**Computed formation energy and band gap of crystals of space group Cm that contain oxygen**

Calculations with PBE in Quantum ESPRESSO yield the formation energy and band gap for 13 crystals of space group Cm that contain oxygen. These values make up the table. A calculation of this kind does not prove that a crystal can be made. Some of the crystals here exist only on paper.

```
crystal         formation energy (eV/atom)  band gap (eV)
ScAl2GaSiO8                         -2.663            3.5
NaLi3Ta2Nb2O12                      -2.500            3.6
ScIn3O6                             -1.939            1.6
MgZnCdO3                            -1.658            1.0
MnFeP2O6                            -1.436            0.0
Ga2Cd3SnO8                          -1.403            0.4
Mn2BiSbO6                           -1.398            0.0
ZnSnO3                              -1.348            0.0
MnFeSb2O6                           -1.273            0.0
MgCd5O6                             -1.247            0.2
MnFeAs2O6                           -1.217            0.0
MgCu3O4                             -0.919            0.0
Cd2HgO3                             -0.712            0.0
```

The formation energy ranges from -2.663 eV/atom for ScAl2GaSiO8 to -0.712 eV/atom for Cd2HgO3. Where the formation energy is higher, the band gap is usually smaller.

One exception is MgCd5O6. Its formation energy of -1.247 eV/atom exceeds the -1.436 eV/atom of MnFeP2O6, but its band gap (0.2 eV) is larger than that of MnFeP2O6 (0.0 eV). The series MnFeP2O6 -1.436 eV/atom, MnFeAs2O6 -1.217 eV/atom, MnFeSb2O6 -1.273 eV/atom replaces one element by its heavier homologues. The formation energy shows no steady trend along it.